**Crystals that contain magnesium and their calculated formation energy, density and volume per atom**

We consider 10 crystals that contain magnesium. Their formation energy, density and volume per atom were calculated at the rev-vdW-DF2 level with VASP 6.6.1 and are listed in the table. The mean atomic mass in the table is not a result of the calculations but follows directly from the formula.

\begin{tabular}{lrrrr}
\hline
crystal & formation energy (eV/atom) & density (g/cm³) & mean atomic mass (u) & volume per atom (Å³) \\
\hline
MgReAs2 (R3m) & 0.36 & 6.331 & 90.09 & 23.63 \\
MgZnTe2 (Amm2) & -0.43 & 5.139 & 86.22 & 27.86 \\
MgSn5S6 (P4mm) & -0.58 & 4.508 & 67.52 & 24.87 \\
MgPb5Se2S4 (Amm2) & -0.65 & 7.156 & 112.21 & 26.04 \\
MgIn2S4 (P6\_3mc) & -0.86 & 3.816 & 54.60 & 23.76 \\
Mg2CdGeS4 (Cm) & -1.03 & 3.946 & 45.24 & 19.03 \\
Mg3Bi2S2Cl8 (C2/m) & -1.32 & 3.788 & 55.91 & 24.51 \\
MgGe2SnO4 (Cm) & -1.55 & 5.256 & 44.03 & 13.91 \\
Mg2ZnO3 (P4/mmm) & -2.05 & 2.892 & 27.00 & 15.50 \\
MgSiF6 (P4/mmm) & -3.11 & 2.576 & 20.80 & 13.41 \\
\hline
\end{tabular}

The values of the volume per atom span a range between MgSiF6, at 13.41 Å³, and MgZnTe2, at 27.86 Å³. A higher mean atomic mass is mostly accompanied by a larger volume per atom in this set, though not in every case. MgReAs2 runs against this trend. Its mean atomic mass is higher than that of MgSn5S6 (90.09 u against 67.52 u), yet its volume per atom is smaller (23.63 Å³ against 24.87 Å³).